The table lists work function and surface energy for 11 films with (11-20) faces that contain bismuth, calculated with PBEsol in GPAW 26.7.0.

| crystal | crystal structure | film | work function (eV) | surface energy (J/m²) |
|---|---|---|---|---|
| Pd2PtBi3(11-20) | R-3c | 3.7 Å | 4.7 | 0.691 |
| CuBi(11-20) | NiAs type | 4.3 Å | 4.1 | 0.611 |
| Ga2AuBi3(11-20) | P6/mmm | 5.4 Å | 4.0 | 0.364 |
| InNi2AuBi(11-20) | P3m1 | 6.5 Å | 4.6 | 1.057 |
| Bi(11-20) | R-3m | 13.6 Å | 4.0 | 0.487 |
| ZnInNiBi(11-20) | P3m1 | 4.3 Å | 4.2 | 0.831 |
| CuAuSnBi(11-20) | P3m1 | 4.4 Å | 4.4 | 0.633 |
| BiP(11-20) | R3m | 8.1 Å | 4.0 | 0.476 |
| Mn2BiAs(11-20) | P-6m2 | 7.6 Å | 4.4 | 0.975 |
| InBiSbAs(11-20) | R3m | 8.2 Å | 4.1 | 0.402 |
| PdPtBiSb(11-20) | P3m1 | 4.2 Å | 3.9 | 0.622 |

The table shows a tendency for the work function to be larger in crystals whose surface energy is higher. An exception is PdPtBiSb(11-20): its surface energy is higher than that of InBiSbAs(11-20) (0.622 J/m² against 0.402 J/m²), but its work function is smaller (3.9 eV against 4.1 eV). Likewise, Mn2BiAs(11-20) has a higher surface energy than Pd2PtBi3(11-20) (0.975 J/m² and 0.691 J/m²), but a smaller work function (4.4 eV and 4.7 eV).